**Crystals of three elements and their formation energy, density, mean nearest-neighbour distance and density of states near the Fermi level**

This covers 10 crystals of three elements. For each one the table gives formation energy, density, mean nearest-neighbour distance and density of states near the Fermi level, calculated with PBE in Quantum ESPRESSO 7.5. Volumes from PBE are usually a bit larger than measured ones, and densities therefore a bit too low.

| crystal | structure | formation energy (eV/atom) | density (g/cm³) | mean nearest-neighbour distance (Å) | DOS within 0.2 eV of the Fermi level (states/eV per atom) |
|---|---|---|---|---|---|
| HfCuN2 | P3m1 | -0.60 | 9.410 | 2.02 | 0.9 |
| AlInBi2 | R-3m | 0.12 | 7.953 | 3.02 | 0.6 |
| TiIrO4 | I-4m2 | -1.72 | 6.875 | 1.98 | 0.6 |
| Ni6PbSb | P4/mmm | 0.01 | 10.541 | 2.63 | 0.6 |
| MgZrHg6 | P-6m2 | -0.05 | 12.236 | 3.06 | 0.5 |
| AgPdSn8 | C222 | -0.10 | 7.549 | 2.84 | 0.4 |
| TaMoN2 | Imm2 | -0.76 | 12.004 | 2.19 | 0.4 |
| Al6CuIr | P-6m2 | -0.29 | 5.548 | 2.51 | 0.3 |
| ScTiN2 | Pmmn | -1.83 | 4.814 | 2.15 | 0.3 |
| Ga3As2N | Imm2 | -0.22 | 5.411 | 2.16 | 0.0 |

Crystals with a larger mean nearest-neighbour distance mostly have a higher formation energy as well. It's a tendency, not a rule. MgZrHg6 and AlInBi2 go against this. MgZrHg6 has the larger mean nearest-neighbour distance of the two (3.06 Å against 3.02 Å), but its formation energy is lower: -0.05 eV/atom against 0.12 eV/atom. The mean nearest-neighbour distance ranges from 1.98 Å for TiIrO4 to 3.06 Å for MgZrHg6.